Below are the distance to the site's neighbours, gap between filled and empty levels, change in volume per atom and maximum atomic spin moment for 8 point defects in crystals that contain silicon. I obtained every value from r2SCAN calculations run in the unnamed plane-wave code.

| crystal | crystal structure | defect | mean distance to neighbours (Å) | gap between filled and empty levels (eV) | change in volume (%) | max. spin moment of an atom (μB) |
|---|---|---|---|---|---|---|
| CdCuAgSiTe4 | I-4 | V-doped, cell of 40 atoms | 2.59 | 0.10 | 0.282 | 1.718 |
| BaSi2 | Pnma | F-doped, cell of 24 atoms | 2.58 | 0.10 | 0.158 | 0.166 |
| MgZnSiO4 | Imma | In-doped, cell of 56 atoms | 2.15 | 0.00 | 2.190 | 0.056 |
| TiSiC2 | Cm | 10% Sb | 2.11 | 0.00 | 2.074 | 0.128 |
| La2Si2O7 | P2_1/m | 25% Bi | 2.09 | 0.68 | 3.542 | 0.290 |
| Ni2SiO4 | spinel | 3.12% C | 1.90 | 1.26 | 0.209 | 1.685 |
| SiGeSnN4 | P2_1/m | 16.7% B | 1.61 | 0.25 | -2.510 | 0.418 |
| SiO2 | P3_221 | B-doped, cell of 27 atoms | 1.46 | 0.11 | -3.625 | 0.230 |

As far as I can see, the maximum atomic spin moment tends to follow the gap between filled and empty levels: where the gap between filled and empty levels is larger, the maximum atomic spin moment is usually larger too. The trend fails for La2Si2O7 with 25% Bi and V-doped CdCuAgSiTe4. La2Si2O7 with 25% Bi leads in gap between filled and empty levels, 0.68 eV to 0.10 eV, and yet its maximum atomic spin moment of 0.290 μB is smaller than the 1.718 μB of V-doped CdCuAgSiTe4. For the 4 entries that contain oxygen, I get a mean gap between filled and empty levels of 0.51 eV. The other crystals give a mean of 0.11 eV.